We calculate the maximum shift of a host atom, outward shift of the neighbours and defect formation energy of 9 point defects in crystals that contain niobium with PBE+D3(BJ) in GPAW and collect the values in the table below.

| crystal | crystal structure | defect | max. shift of a host atom (Å) | mean outward shift of neighbours (Å) | defect formation energy (eV) |
|---|---|---|---|---|---|
| NbW3Se4S4 | Pm | Se-on-W antisite (next to 2 S and 4 Se), cell of 24 atoms | 0.177 | 0.092 | 5.0 |
| Nb2SeS3 | P3m1 | Se vacancy, cell of 23 atoms | 0.379 | 0.141 | 2.2 |
| Nb2TeSeS2 | P3m1 | Se vacancy, cell of 23 atoms | 0.261 | 0.193 | 2.6 |
| NbWSeS3 | P3m1 | S vacancy (site 3 of 3), +2% biaxial strain in the (0001) plane, cell of 23 atoms | 0.051 | -0.020 | 4.1 |
| NbSe2 | P-6m2 | Se vacancy (site 3 of 4), cell of 35 atoms | 0.565 | 0.247 | 2.8 |
| NbWSe4 | Pmmn | W-on-Nb antisite, cell of 24 atoms | 0.051 | -0.033 | 0.9 |
| NbW2MoS8 | P3m1 | Mo-on-W antisite (site 1 of 2), cell of 36 atoms | 0.005 | 0.000 | -0.2 |
| NbMoS4 | P-6m2 | Nb-on-Mo antisite, cell of 24 atoms | 0.030 | 0.029 | -0.6 |
| TaNbTe4 | P-6m2 | Te vacancy (next to 3 Nb), cell of 23 atoms | 0.443 | 0.254 | 2.4 |

Crystals with a larger maximum shift of a host atom mostly have a larger outward shift of the neighbours as well. The W-on-Nb antisite in NbWSe4 and the Mo-on-W antisite in NbW2MoS8 go against this tendency: the W-on-Nb antisite in NbWSe4 has the larger maximum shift of a host atom (0.051 Å against 0.005 Å), yet its outward shift of the neighbours is smaller (-0.033 Å against 0.000 Å). The Te vacancy in TaNbTe4 has the largest outward shift of the neighbours in the table, 0.254 Å, and the W-on-Nb antisite in NbWSe4 the smallest, -0.033 Å. All defects here are neutral. Their energies assume that atoms are exchanged with the pure elements.